This table gathers calculated values of mean nearest-neighbour distance, band gap and lattice parameter c for 8 crystals of space group Pnnm. The calculations used AM05 and were run in VASP 6.6.1.

```
crystal  mean nearest-neighbour distance (Å)  band gap (eV)  c (Å)
Mg2C3                                 1.6745          1.611  3.715
LaAuO2                                2.1084          2.171  3.812
MnS2                                  2.2046          0.000  3.174
RuP2                                  2.2666          0.446  2.850
RuAs2                                 2.4295          0.440  2.956
Bi2SO2                                2.4412          0.804  3.823
FeTe2                                 2.5116          0.000  3.831
RuSb2                                 2.6099          0.000  3.167
```

At the two ends of the lattice parameter c range sit FeTe2, with 3.831 Å, and RuP2, with 2.850 Å. We find no clear connection between the band gap and the lattice parameter c in this set. On average, the lattice parameter c is 2.991 Å for the 3 crystals that contain ruthenium and 3.671 Å for the others.